PBE calculations performed in VASP provide the Drude plasma energy and formation energy of the 13 crystals of space group Fm-3m collected here. Of the quantities in the table, the mean atomic mass alone is fixed by the formula and is not a calculated result.

| crystal | Drude plasma energy (eV) | mean atomic mass (u) | formation energy (eV/atom) |
|---|---|---|---|
| NbAu3 | 4.2 | 171.0 | -0.04 |
| TaIn3 | 4.8 | 131.4 | 0.68 |
| AuW3 | 4.6 | 187.1 | 0.55 |
| CrW3 | 5.5 | 150.9 | 0.06 |
| Nb3V | 7.9 | 82.4 | 0.04 |
| Nb3Fe | 4.9 | 83.6 | 0.01 |
| ZrV3 | 6.1 | 61.0 | 0.19 |
| YAl3 | 7.1 | 42.5 | -0.08 |
| In3W | 5.1 | 132.1 | 0.92 |
| AlCu3 | 9.0 | 54.4 | -0.17 |
| Ta3In | 2.3 | 164.4 | 0.23 |
| InMo3 | 4.6 | 100.7 | 0.39 |
| WMo3 | 7.4 | 117.9 | -0.01 |

Among these crystals, AlCu3 has the highest Drude plasma energy (9.0 eV) and Ta3In the lowest Drude plasma energy (2.3 eV). Drude plasma energy and mean atomic mass are negatively correlated in this set: crystals whose Drude plasma energy is higher mostly have a lower mean atomic mass. Compared with InMo3, CrW3 combines a higher Drude plasma energy (5.5 eV versus 4.6 eV) with a higher mean atomic mass (150.9 u versus 100.7 u), contrary to the tendency stated above. Separating the 4 crystals that contain indium from the others gives mean Drude plasma energies of 4.2 eV and 6.3 eV, respectively.